Calculated with PBEsol in VASP, the change in volume per atom and substitution energy of 16 point defects in crystals that contain silver are summarized in the following table.

```
crystal      crystal structure                                                               defect  change in volume (%)  substitution energy (eV)
CsRbAgSbCl6              F-43m                                           As-doped, cell of 40 atoms                 -1.75                     0.716
AlAgS2                   I-42d                                           Cu-doped, cell of 32 atoms                 -1.68                    -0.125
AgI                     I4/mmm   S-doped, −0.8% biaxial strain in the (001) plane, cell of 32 atoms                 -1.44                     1.070
AgCl                 rock salt                                           Li-doped, cell of 32 atoms                 -0.78                    -2.792
Ag                         fcc                                           Mn-doped, cell of 27 atoms                 -0.41                     0.744
LaZnAgAs2                 P3m1                                           Au-doped, cell of 30 atoms                 -0.08                    -0.034
AgAuTe4                   P2/c                                           Br-doped, cell of 24 atoms                 -0.04                    -0.184
Al4Ag                    P-6m2                                           Ga-doped, cell of 40 atoms                  0.15                     0.058
CuAg                      R-3m                                           Ir-doped, cell of 32 atoms                  0.30                     0.605
Cs2AgBiBr6               Fm-3m                                           Te-doped, cell of 30 atoms                  0.46                     2.425
SrAgAs                P6_3/mmc                                           Mg-doped, cell of 24 atoms                  0.68                     0.413
TiAlCoAg                  P4mm  Hf-doped, −3.6% biaxial strain in the (001) plane, cell of 32 atoms                  0.70                     0.166
Li3Ga2Ag3                P-6m2                                           Cd-doped, cell of 24 atoms                  1.33                     0.000
Ag5IO6                    R-3c                                           Hg-doped, cell of 24 atoms                  1.49                    -0.110
LiIn2AgTe4                 I-4                                           Cd-doped, cell of 32 atoms                  1.85                     1.667
Ag2BiO3                     Pc                                           Hg-doped, cell of 24 atoms                  2.30                    -0.127
```

Of all entries, Hg-doped Ag2BiO3 has the largest change in volume per atom (2.30 %) and As-doped CsRbAgSbCl6 the smallest (-1.75 %). In the present data, change in volume per atom and substitution energy vary largely independently of each other. All defects considered are neutral. Their energies are given for atoms exchanged with the pure elements.